**Table of maximum atomic spin moment, density of states near the Fermi level and work function for a set of films with (10-10) faces**

We ran PBEsol calculations in GPAW for 12 films with (10-10) faces. The table gives the resulting maximum atomic spin moment, density of states near the Fermi level and work function for each of them. All calculations start from structures relaxed earlier with PBE.

\begin{tabular}{lrrrrr}
\hline
crystal & crystal structure & film & max. spin moment of an atom (μB) & DOS within 0.2 eV of the Fermi level (states/eV per atom) & work function (eV) \\
\hline
Nb3Mn3As4P2(10-10) & – & 9 Å, P at the surface & 3.216 & 0.75 & 4.793 \\
Nb3Mn3Bi2As4(10-10) & – & 9 Å, Bi at the surface & 3.343 & 0.78 & 4.486 \\
FePt(10-10) & R-3m & 4.7 Å & 2.966 & 0.94 & 5.023 \\
Co(10-10) & – & 11 Å, Co at the surface & 1.836 & 0.93 & 4.844 \\
CoCu(10-10) & NiAs type & 8.6 Å & 1.682 & 1.01 & 4.277 \\
Ta4V2C3(10-10) & – & 8 Å, V at the surface & 1.191 & 0.72 & 3.438 \\
Nb3Mn3Sn2As4(10-10) & – & 9 Å, Sn at the surface & 3.230 & 0.86 & 4.582 \\
Mn3Bi2P(10-10) & – & 11 Å, P at the surface & 3.552 & 0.51 & 4.654 \\
MnSb(10-10) & NiAs type & 7.1 Å & 3.375 & 0.60 & 4.699 \\
MnBi(10-10) & NiAs type & 3.7 Å & 3.582 & 0.50 & 4.122 \\
AlCo(10-10) & R-3m & 3.9 Å & 1.374 & 1.04 & 4.110 \\
NbMnAs2(10-10) & – & 9 Å, As at the surface & 3.270 & 0.76 & 4.832 \\
\hline
\end{tabular}

MnBi(10-10) stands out with the largest maximum atomic spin moment in the table (3.582 μB), and Ta4V2C3(10-10) has the smallest maximum atomic spin moment (1.191 μB). Sorting the table by maximum atomic spin moment shows that the density of states near the Fermi level mostly goes the other way, so a larger maximum atomic spin moment tends to go with a lower density of states near the Fermi level.

Not every crystal fits, though. FePt(10-10) has a maximum atomic spin moment of 2.966 μB against 1.191 μB for Ta4V2C3(10-10), but its density of states near the Fermi level, at 0.94 states/eV per atom, is higher than the 0.72 states/eV per atom of Ta4V2C3(10-10). Splitting the table helps here: crystals that contain manganese (7 of them) average 3.367 μB in maximum atomic spin moment, the remaining ones 1.810 μB.